## Band gap and electron affinity of films that contain hydrogen

Calculated values of the band gap and electron affinity are reported for 15 films that contain hydrogen. GPAW was used throughout, with HSE06@PBE as the method. The structures used here were obtained from a preceding relaxation with r2SCAN.

| crystal | crystal structure | film | band gap (eV) | electron affinity (eV) |
|---|---|---|---|---|
| LaHS(100) | P4/nmm | 12.2 Å | 1.70 | 2.560 |
| Li4HN(001) | I4_1/a | 12.3 Å | 1.94 | 1.301 |
| Li4PH(001) | I4_1/a | 12.1 Å | 2.06 | 1.773 |
| NaLiSiH6(110) | F-43m | 7.5 Å | 2.73 | 2.563 |
| Cs3HF2(001) | Immm | 19.2 Å | 3.00 | 0.650 |
| SrCaOsH6(110) | F-43m | 10.4 Å | 3.05 | 1.704 |
| BaH2(100) | Pnma | 6.6 Å | 3.64 | 1.754 |
| AgHF2(11-20) | R-3m | 7.4 Å | 3.95 | 3.789 |
| SrH2(001) | Pnma | 18.0 Å | 4.01 | 1.014 |
| NaH(001) | rock salt | 14.3 Å | 4.10 | 0.828 |
| NaHO(010) | P2_1/m | 15.2 Å | 4.14 | 1.295 |
| Li2HCl(11-20) | R-3m | 5.0 Å | 4.37 | 1.500 |
| LiHC2O2(010) | P-1 | 4.7 Å | 4.45 | 2.835 |
| SrHBr(100) | P4/nmm | 10.5 Å | 4.68 | 1.274 |
| CaH2(010) | Pnma | 3.5 Å | 4.86 | 1.321 |

Within this set, the electron affinity and the band gap appear to be unrelated. Although Li4HN(001) and NaHO(010) have nearly equal values of the electron affinity, 1.301 eV and 1.295 eV, the band gap is 1.94 eV for Li4HN(001) and 4.14 eV for NaHO(010).